The density of states near the Fermi level and Fermi velocity of the 10 crystals of three elements in the following table are calculated values, obtained with LDA+SOC as implemented in FLEUR. The geometries were taken from an earlier relaxation with r2SCAN. The column of mean atomic masses is taken from the formulas and does not come from the calculations.

\begin{tabular}{lrrrr}
\hline
crystal & structure & DOS within 0.2 eV of the Fermi level (states/eV per atom) & mean atomic mass (u) & mean Fermi velocity (×10⁵ m/s) \\
\hline
AlCu2Pt & Heusler & 0.3 & 87 & 9.8 \\
TaNbC2 & P4/mmm & 0.3 & 74 & 8.4 \\
HfTaC2 & P4/mmm & 0.3 & 96 & 7.6 \\
ZrAlCu2 & Heusler & 0.3 & 61 & 7.1 \\
HfNbC2 & P4/mmm & 0.3 & 74 & 6.9 \\
TiTaC2 & P4/mmm & 0.3 & 63 & 6.6 \\
ZrNbC2 & P4/mmm & 0.3 & 52 & 6.6 \\
TiNbC2 & P4/mmm & 0.3 & 41 & 6.2 \\
NbAlC2 & P4/mmm & 0.2 & 36 & 4.7 \\
AlCu2Ru & Heusler & 0.6 & 64 & 3.7 \\
\hline
\end{tabular}

There is a general tendency for the Fermi velocity to be higher in crystals whose mean atomic mass is higher. This is not without exceptions. AlCu2Ru, whose mean atomic mass of 64 u is higher than that of ZrNbC2 (52 u), has a Fermi velocity of 3.7 ×10⁵ m/s, which is lower than the 6.6 ×10⁵ m/s of ZrNbC2.

Going down the group in the series TiNbC2 6.2 ×10⁵ m/s, ZrNbC2 6.6 ×10⁵ m/s, HfNbC2 6.9 ×10⁵ m/s, the Fermi velocity rises at each step. Similar mean atomic masses, 63 u for TiTaC2 and 64 u for AlCu2Ru, go here with distinctly different Fermi velocities, 6.6 ×10⁵ m/s and 3.7 ×10⁵ m/s.